Calculated mean nearest-neighbour distance and surface energy across films with (110) faces that contain ruthenium

The table lists 9 films with (110) faces that contain ruthenium. For each one it gives the mean nearest-neighbour distance and surface energy. All values were calculated with SevenNet-l3i5 in SevenNet.

| crystal | crystal structure | film | mean nearest-neighbour distance (Å) | surface energy (J/m²) |
|---|---|---|---|---|
| V2FeRu(110) | P4/mmm | 4.1 Å | 2.4508 | 1.934 |
| TiCuRu2(110) | P4/mmm | 4.3 Å | 2.4646 | 1.993 |
| PtRu2(110) | C2/m | 10.4 Å | 2.5723 | 2.394 |
| CoNiRu2(110) | Pmmm | 4.2 Å | 2.5117 | 1.981 |
| CoCuRu2(110) | Pmmm | 4.2 Å | 2.4949 | 1.669 |
| ZrRu(110) | CsCl type | 13.7 Å | 2.7868 | 1.839 |
| IrRu(110) | P4/mmm | 9.6 Å | 2.6978 | 2.798 |
| HfTiCuRu(110) | P4mm | 6.6 Å | 2.6107 | 1.505 |
| Ta2RuRe(110) | Heusler | 9.0 Å | 2.6878 | 2.222 |

At the top for mean nearest-neighbour distance stands ZrRu(110), with 2.7868 Å. At the bottom stands V2FeRu(110), with 2.4508 Å. There is no obvious pattern between the surface energy and the mean nearest-neighbour distance in these data.